### Crystals of space group P4/nmm that contain antimony: density, formation energy and volume per atom

The density, formation energy and volume per atom given here for 11 crystals of space group P4/nmm that contain antimony are calculated values (PBEsol, VASP).

```
crystal    density (g/cm³)  formation energy (eV/atom)  volume per atom (Å³)
Mn2Sb                  8.3                      0.1194                  15.5
CuAuSb                11.5                      0.0301                  18.4
NbGeSb                 8.5                     -0.4156                  18.7
Au2Sb                 14.1                      0.0066                  20.2
MnZnSb2                7.4                      0.2047                  20.5
LiAgSb2                7.0                     -0.1627                  21.4
YInPt2Sb              10.8                     -0.6150                  22.0
LaPd2Sb2               8.9                     -0.9134                  22.3
CeAgSb2                8.5                     -0.6662                  24.1
BaMg2Sb2               4.8                     -0.6219                  29.5
Na2LaBiSb              5.8                     -0.4336                  29.5
```

The formation energy is almost equal for YInPt2Sb and BaMg2Sb2, at -0.6150 eV/atom and -0.6219 eV/atom. The volume per atom, in contrast, is 22.0 Å³ for YInPt2Sb and 29.5 Å³ for BaMg2Sb2. In general, the volume per atom is smaller where the formation energy is higher. Although the formation energy of Na2LaBiSb (-0.4336 eV/atom) is higher than that of LaPd2Sb2 (-0.9134 eV/atom), the volume per atom of Na2LaBiSb (29.5 Å³) is larger than that of LaPd2Sb2 (22.3 Å³).